For 15 crystals that contain silicon, the table reports the density and mean nearest-neighbour distance, computed at the AM05 level in Quantum ESPRESSO. The column of mean atomic mass is computed from composition, not from the calculations.

| crystal | mean atomic mass (u) | density (g/cm³) | mean nearest-neighbour distance (Å) |
|---|---|---|---|
| SiC (zinc blende) | 20.0 | 3.2 | 1.89 |
| TiWSi2Ge2 (F222) | 72.2 | 8.4 | 2.54 |
| HfPtSi (Pnma) | 133.9 | 14.1 | 2.55 |
| SiO2 (P3_121) | 20.0 | 2.5 | 1.62 |
| TiSiN2O (P2_1) | 24.0 | 2.8 | 1.72 |
| BaSiO3 (Amm2) | 42.7 | 5.3 | 1.86 |
| Si3As4 (I-43d) | 54.8 | 4.4 | 2.40 |
| SiGe (zinc blende) | 50.4 | 3.9 | 2.40 |
| Ni3Si (Cu3Au type) | 51.0 | 8.2 | 2.44 |
| Si3N4 (P6_3/m) | 20.0 | 3.2 | 1.74 |
| WSi2 (I4/mmm) | 80.0 | 10.0 | 2.60 |
| Hf5Si3 (P6_3/mcm) | 122.1 | 11.3 | 2.70 |
| SiO2 (rutile) | 20.0 | 4.2 | 1.77 |
| Si2CO6 (C2) | 18.2 | 2.9 | 1.49 |
| Si5Ge (P-3m1) | 35.5 | 2.9 | 2.37 |

The density ranges from 2.5 g/cm³ for SiO2 (P3_121) to 14.1 g/cm³ for HfPtSi. The density and the mean nearest-neighbour distance broadly increase together: where the density is higher, the mean nearest-neighbour distance is usually larger. BaSiO3 and SiGe run against the tendency: with a density of 5.3 g/cm³ against 3.9 g/cm³, BaSiO3 has the higher density, whereas its mean nearest-neighbour distance, 1.86 Å against 2.40 Å, is smaller. Averaged over the 5 crystals that contain oxygen, the density is 3.5 g/cm³, while the remaining crystals average 7.0 g/cm³.